Crystals that contain arsenic, with calculated band gaps

Listed below are 8 crystals that contain arsenic together with their band gaps. The values come from PBE calculations performed in GPAW with local orbitals. The crystal structures used here had previously been relaxed with r2SCAN. The mean atomic mass is not a calculated result but follows directly from the chemical formula.

```
crystal,structure,mean atomic mass (u),band gap (eV)
In2AsP,P2_13,83.88,0.000
AlGa2SbAs2,I-4m2,73.01,0.361
BAsO4,I-4,24.95,4.858
Ga3Sb2As,Imm2,87.94,0.000
AlIn2SbAs2,Imm2,88.04,0.000
GaB2As3,Imm2,52.68,0.604
AlGa5As6,Cm,68.76,0.657
Ga2InSbAs2,I-4m2,87.64,0.000
```

Taken as a whole, the entries with a higher mean atomic mass show a smaller band gap in most cases. The trend does not hold for AlGa5As6 and GaB2As3. Although the mean atomic mass of AlGa5As6 is higher (68.76 u compared with 52.68 u), its band gap of 0.657 eV is larger than the 0.604 eV of GaB2As3. The 4 crystals that contain antimony have a mean band gap of 0.090 eV, compared with 1.530 eV for the others. With PBE, calculated band gaps usually fall below the measured values.